Here are substitution energy, change in volume per atom, distance to the site's neighbours and density of states near the Fermi level for 10 point defects in crystals that contain carbon. Every value was calculated with r2SCAN, using VASP.

| crystal | crystal structure | defect | substitution energy (eV) | change in volume (%) | mean distance to neighbours (Å) | DOS within 0.4 eV of the Fermi level (states/eV per atom) |
|---|---|---|---|---|---|---|
| TaNb5C6 | R32 | O-doped, cell of 24 atoms | -2.3 | -0.273 | 2.2019 | 0.448 |
| Hf4CN | Cmmm | Ta-doped, cell of 24 atoms | 0.3 | -0.977 | 2.1990 | 0.406 |
| Nb4Al2CN | P-3m1 | Bi-doped, cell of 32 atoms | 5.7 | 2.839 | 2.7205 | 0.394 |
| Nb3AlCN3 | Pmm2 | B-doped, cell of 32 atoms | 0.7 | 0.869 | 2.1965 | 0.305 |
| Y2H2C | P-3m1 | B-doped, cell of 30 atoms | 1.9 | 1.425 | 2.6007 | 0.269 |
| Hf6C5 | C2/m | P-doped, cell of 33 atoms | 0.8 | 2.440 | 2.4509 | 0.236 |
| ZrHf3C2N2 | I4/mmm | O-doped, cell of 32 atoms | -1.5 | 0.065 | 2.3654 | 0.212 |
| SiSn2C | P-4m2 | Ga-doped, cell of 32 atoms | -0.2 | -1.703 | 2.2719 | 0.187 |
| HfTiC2 | R-3m | P-doped, cell of 28 atoms | 0.6 | 3.257 | 2.4091 | 0.150 |
| Si4GeC3 | P-43m | As-doped, cell of 32 atoms | -1.4 | -0.633 | 2.2385 | 0.040 |

No clear trend links density of states near the Fermi level to distance to the site's neighbours in this set. The 3 crystals that contain niobium have a mean density of states near the Fermi level of 0.382 states/eV per atom, the others one of 0.214 states/eV per atom. Of all entries, O-doped TaNb5C6 shows the highest density of states near the Fermi level, 0.448 states/eV per atom, and As-doped Si4GeC3 the lowest, 0.040 states/eV per atom. Each defect is neutral, and the energies assume atoms are exchanged with the pure elements.